### Calculated density, lattice parameter a and formation energy for crystals of space group P-31c

We calculated the density, lattice parameter a and formation energy of 9 crystals of space group P-31c. The method was SevenNet-0. The program was SevenNet 0.13.0. The results are collected in the table below. Keep one limit in mind. These calculations do not show whether all of these crystals can be made. Some are known only on paper.

| crystal | density (g/cm³) | a (Å) | formation energy (eV/atom) |
|---|---|---|---|
| Ag5HgSbO6 | 8.09 | 6.0029 | -0.5195 |
| LiMgAlF6 | 3.10 | 4.9046 | -3.3963 |
| Au5HgSbO6 | 11.66 | 6.0984 | -0.3302 |
| CaLiAlF6 | 2.87 | 5.0778 | -3.5580 |
| Sn6O | 7.35 | 5.8408 | -0.1883 |
| Cu5HgSbO6 | 7.46 | 5.7169 | -0.6361 |
| LiZnAlF6 | 3.75 | 4.9535 | -2.9792 |
| SrLiAlF6 | 3.27 | 5.1611 | -3.5611 |
| Ge6O | 6.17 | 5.3509 | 0.0821 |

The lattice parameter a and the density tend to move together. Where the lattice parameter a is larger, the density is usually higher too. A few crystals may not follow this. Not every crystal follows this trend. Compare CaLiAlF6 with LiMgAlF6. CaLiAlF6 has the larger lattice parameter a of the two, 5.0778 Å against 4.9046 Å. Yet its density is lower, 2.87 g/cm³ against 3.10 g/cm³.